## Calculated distance to the site's neighbours, change in volume per atom, gap between filled and empty levels and maximum atomic spin moment of manganese-doped crystals that contain nitrogen

The table lists the distance to the site's neighbours, change in volume per atom, gap between filled and empty levels and maximum atomic spin moment of 12 manganese-doped crystals that contain nitrogen. The values were calculated with PBEsol in VASP.

| crystal | crystal structure | defect | mean distance to neighbours (Å) | change in volume (%) | gap between filled and empty levels (eV) | max. spin moment of an atom (μB) |
|---|---|---|---|---|---|---|
| LiSiNO | Pca2_1 | Mn-doped, cell of 32 atoms | 2.09 | 0.9 | 0.9 | 3.721 |
| Al2Ga3InN6 | P3m1 | Mn-doped, cell of 36 atoms | 1.99 | 0.5 | 0.1 | 3.453 |
| LiNO3 | R-3c | Mn-doped, cell of 40 atoms | 2.13 | 0.9 | 0.1 | 4.242 |
| InN | zinc blende | Mn-doped, cell of 32 atoms | 1.94 | −1.8 | 0.0 | 3.167 |
| Ga3AlN4 | Pm | Mn-doped, cell of 32 atoms | 1.96 | 0.6 | 0.1 | 3.422 |
| GaN | wurtzite | Mn-doped, cell of 36 atoms | 1.96 | 0.1 | 0.0 | 3.455 |
| Al3Ga3In2N8 | Pm | Mn-doped, cell of 32 atoms | 1.98 | 0.5 | 0.1 | 3.443 |
| Li4NCl | C2/m | Mn-doped, −1.5% biaxial strain in the (10-10) plane, cell of 24 atoms | 2.15 | 0.3 | 0.0 | 3.253 |
| CuCSN | R3m | Mn-doped, cell of 32 atoms | 1.88 | 0.5 | 0.0 | 3.329 |
| Li3N | P6/mmm | Mn-doped, +1% biaxial strain in the (0001) plane, cell of 32 atoms | 1.88 | −0.1 | 0.3 | 3.496 |
| GaAlN2 | P3m1 | Mn-doped, cell of 48 atoms | 1.96 | 0.4 | 0.0 | 3.436 |
| Sc5InN6 | P-3m1 | Mn-doped, cell of 36 atoms | 2.15 | −1.8 | 0.0 | 2.274 |

Among these crystals, the maximum atomic spin moment is largest for Mn-doped LiNO3 and smallest for Mn-doped Sc5InN6. The values are 4.242 μB and 2.274 μB. The table shows a tendency. The larger the gap between filled and empty levels, the larger the maximum atomic spin moment, in most cases. Compare Mn-doped Ga3AlN4 and Mn-doped GaN. The gap between filled and empty levels is 0.1 eV for Mn-doped Ga3AlN4 and 0.0 eV for Mn-doped GaN. The maximum atomic spin moment is 3.422 μB for Mn-doped Ga3AlN4 and 3.455 μB for Mn-doped GaN. So Mn-doped Ga3AlN4 has the larger gap between filled and empty levels but the smaller maximum atomic spin moment. The gap between filled and empty levels of Mn-doped Li3N, 0.3 eV, is larger than the 0.1 eV of Mn-doped LiNO3. Even so, the maximum atomic spin moment of Mn-doped Li3N is smaller, at 3.496 μB compared with 4.242 μB for Mn-doped LiNO3. This is also an exception. The mean maximum atomic spin moment is 3.084 μB for the 4 crystals that contain indium. It is 3.544 μB for the rest.